The maximum zone-centre phonon frequency without LO shift, density, longitudinal speed of sound and minimum optical phonon frequency of 10 crystals that contain calcium were computed with CHGNet 0.3.0. The chgnet package was used for all runs, and the table shows the results.

| crystal | structure | max. phonon at Γ, no LO shift (cm⁻¹) | density (g/cm³) | longitudinal speed of sound (km/s) | min. optical phonon at Γ (cm⁻¹) |
|---|---|---|---|---|---|
| Ca2TiGeO6 | P4/mmm | 784.08 | 4.344 | 8.52 | -29.75 |
| Ca2VGeO6 | P4/mmm | 668.18 | 4.458 | 7.72 | -53.78 |
| Ca2ScVO6 | P2_1/c | 752.69 | 3.789 | 7.53 | -304.53 |
| CaSnO3 | cubic perovskite | 687.26 | 5.106 | 7.40 | -143.96 |
| Ca2VGaO6 | P2_1/c | 796.25 | 4.390 | 7.32 | -188.92 |
| SrCaAl2O6 | P4/mmm | 608.98 | 4.229 | 6.87 | 107.27 |
| CaCoCO2 | P4/mmm | 282.15 | 4.484 | 6.87 | -350.19 |
| Ca2VSbO6 | P2_1/c | 621.61 | 4.744 | 6.57 | 100.91 |
| BaCaMn2O6 | P4/mmm | 396.09 | 5.301 | 5.10 | -96.87 |
| CaCdCo4O8 | F-43m | 605.27 | 5.545 | 4.57 | 96.62 |

As a tendency, the maximum zone-centre phonon frequency without LO shift is higher in crystals whose longitudinal speed of sound is higher. Ca2VGeO6 and Ca2VGaO6 break the tendency. With 7.72 km/s, Ca2VGeO6 has a higher longitudinal speed of sound than Ca2VGaO6, which has 7.32 km/s. Yet the maximum zone-centre phonon frequency without LO shift of Ca2VGeO6, 668.18 cm⁻¹, is lower than that of Ca2VGaO6, 796.25 cm⁻¹. CaCoCO2 and CaCdCo4O8 form one more exception. The longitudinal speed of sound is higher for CaCoCO2 (6.87 km/s) than for CaCdCo4O8 (4.57 km/s). The maximum zone-centre phonon frequency without LO shift, however, is lower for CaCoCO2. It is 282.15 cm⁻¹, compared with 605.27 cm⁻¹ for CaCdCo4O8. The longitudinal speed of sound is highest for Ca2TiGeO6 (8.52 km/s) and lowest for CaCdCo4O8 (4.57 km/s). Some phonon frequencies in the table may be negative. These are imaginary frequencies, and they mean the structure is not stable in this form.